The basal-plane product of resistivity and mean free path and linear thermal expansion coefficient at 300 K reported here for 10 crystals that contain silicon are calculated values. They were obtained with VASP 6.6.1, using PBEsol.

```json
[
  {"crystal": "Co2NiSi3", "structure": "P4/mmm", "basal-plane product of resistivity and mean free path (×10⁻¹⁶ Ω m²)": 7.292, "linear thermal expansion at 300 K (×10⁻⁶/K)": 14.4},
  {"crystal": "CaPd2Si2", "structure": "I4/mmm", "basal-plane product of resistivity and mean free path (×10⁻¹⁶ Ω m²)": 10.436, "linear thermal expansion at 300 K (×10⁻⁶/K)": 12.1},
  {"crystal": "ZrNi2Si2", "structure": "I4/mmm", "basal-plane product of resistivity and mean free path (×10⁻¹⁶ Ω m²)": 11.451, "linear thermal expansion at 300 K (×10⁻⁶/K)": 8.4},
  {"crystal": "TaSi2", "structure": "I4/mmm", "basal-plane product of resistivity and mean free path (×10⁻¹⁶ Ω m²)": 11.801, "linear thermal expansion at 300 K (×10⁻⁶/K)": 7.1},
  {"crystal": "ZrFe2Si2", "structure": "I4/mmm", "basal-plane product of resistivity and mean free path (×10⁻¹⁶ Ω m²)": 12.520, "linear thermal expansion at 300 K (×10⁻⁶/K)": 6.9},
  {"crystal": "YRu2Si2", "structure": "I4/mmm", "basal-plane product of resistivity and mean free path (×10⁻¹⁶ Ω m²)": 15.697, "linear thermal expansion at 300 K (×10⁻⁶/K)": 6.6},
  {"crystal": "LuCu2Si2", "structure": "I4/mmm", "basal-plane product of resistivity and mean free path (×10⁻¹⁶ Ω m²)": 17.368, "linear thermal expansion at 300 K (×10⁻⁶/K)": 11.1},
  {"crystal": "WSi", "structure": "WC type", "basal-plane product of resistivity and mean free path (×10⁻¹⁶ Ω m²)": 20.937, "linear thermal expansion at 300 K (×10⁻⁶/K)": 4.4},
  {"crystal": "LaIr2Si2", "structure": "I4/mmm", "basal-plane product of resistivity and mean free path (×10⁻¹⁶ Ω m²)": 21.983, "linear thermal expansion at 300 K (×10⁻⁶/K)": 7.1},
  {"crystal": "Si5C", "structure": "P3m1", "basal-plane product of resistivity and mean free path (×10⁻¹⁶ Ω m²)": 44.657, "linear thermal expansion at 300 K (×10⁻⁶/K)": 2.9}
]
```

With 14.4 ×10⁻⁶/K, Co2NiSi3 has the largest linear thermal expansion coefficient at 300 K of all crystals in the table, whereas the linear thermal expansion coefficient at 300 K of Si5C is smallest, at 2.9 ×10⁻⁶/K. In general, a larger basal-plane product of resistivity and mean free path is accompanied by a smaller linear thermal expansion coefficient at 300 K.

Counter to this tendency, the linear thermal expansion coefficient at 300 K of LuCu2Si2 (11.1 ×10⁻⁶/K) is larger than that of TaSi2 (7.1 ×10⁻⁶/K), even though the basal-plane product of resistivity and mean free path of LuCu2Si2 is larger (17.368 ×10⁻¹⁶ Ω m² vs 11.801 ×10⁻¹⁶ Ω m²). A further exception is found for LaIr2Si2 and YRu2Si2: LaIr2Si2 has the larger basal-plane product of resistivity and mean free path of the two (21.983 ×10⁻¹⁶ Ω m² against 15.697 ×10⁻¹⁶ Ω m²), yet its linear thermal expansion coefficient at 300 K (7.1 ×10⁻⁶/K) is larger than that of YRu2Si2 (6.6 ×10⁻⁶/K).